**Calculated substitution energy and maximum gap near the Fermi level of point defects in crystals that contain sulfur**

For 6 point defects in crystals that contain sulfur, the substitution energy and maximum gap near the Fermi level were calculated with r2SCAN+SOC, using the unnamed plane-wave code, and are collected in the table.

\begin{tabular}{lrrrr}
\hline
crystal & crystal structure & defect & substitution energy (eV) & max. gap near the Fermi level (eV) \\
\hline
Cu2ZnSnS4 & I-4 & Bi-doped, cell of 40 atoms & 3.243 & 0.436 \\
Cu2HgGeS4 & Pmn2\_1 & Si-doped, cell of 32 atoms & -0.925 & 0.473 \\
CdCu2GeS4 & Pmn2\_1 & Bi-doped, cell of 32 atoms & 1.812 & 0.901 \\
Ag2S3 & Fdd2 & Cu-doped, cell of 30 atoms & -0.214 & 1.364 \\
ZnS & P6\_3mc & W-doped, cell of 32 atoms & 4.723 & 1.933 \\
BeAg2SiS4 & I-4 & Ge-doped, cell of 40 atoms & 1.043 & 2.389 \\
\hline
\end{tabular}

Of the listed crystals, W-doped ZnS has the highest substitution energy, at 4.723 eV, and Si-doped Cu2HgGeS4 the lowest, at -0.925 eV. No consistent tendency links the substitution energy to the maximum gap near the Fermi level among the listed crystals. The defects are neutral, and their energies are given for atoms exchanged with the pure elements.